## Formation energy and density of states near the Fermi level in a set of crystals of three elements

The table lists 13 crystals of three elements with their formation energy and density of states near the Fermi level. All values were calculated with PBE in the unnamed plane-wave code.

```
crystal   structure  formation energy (eV/atom)  DOS within 0.2 eV of the Fermi level (states/eV per atom)
GaIn2Sb3      P-3m1                       0.036                                                       0.62
FeMoAs2      Pmn2_1                      -0.175                                                       0.58
NbMoN2         P3m1                      -0.716                                                       0.34
KMn2As2      I4/mmm                      -0.336                                                       0.65
FeReAs        P-62m                       0.154                                                       0.69
Pt4Si3Ge         Pm                      -0.612                                                       0.25
Ta3CN2         Amm2                      -0.889                                                       0.22
GaInAs2        C2/m                      -0.023                                                       0.61
Y3ScRh4       Im-3m                      -0.845                                                       0.47
KNaIn7         P3m1                      -0.085                                                       0.47
La6MgIn          Cm                      -0.143                                                       1.38
Lu3Sc5S       P-62m                      -0.372                                                       1.27
TiWC2        P4/mmm                      -0.483                                                       0.38
```

Compare the formation energy with the density of states near the Fermi level. In most cases the crystal whose formation energy is higher also has the higher density of states near the Fermi level. Compare GaInAs2 and Lu3Sc5S. GaInAs2 has the higher formation energy, -0.023 eV/atom against -0.372 eV/atom. But its density of states near the Fermi level, 0.61 states/eV per atom, is lower than the 1.27 states/eV per atom of Lu3Sc5S. Of all the crystals here, La6MgIn has the highest density of states near the Fermi level: 1.38 states/eV per atom. At the other end sits Ta3CN2, with 0.22 states/eV per atom.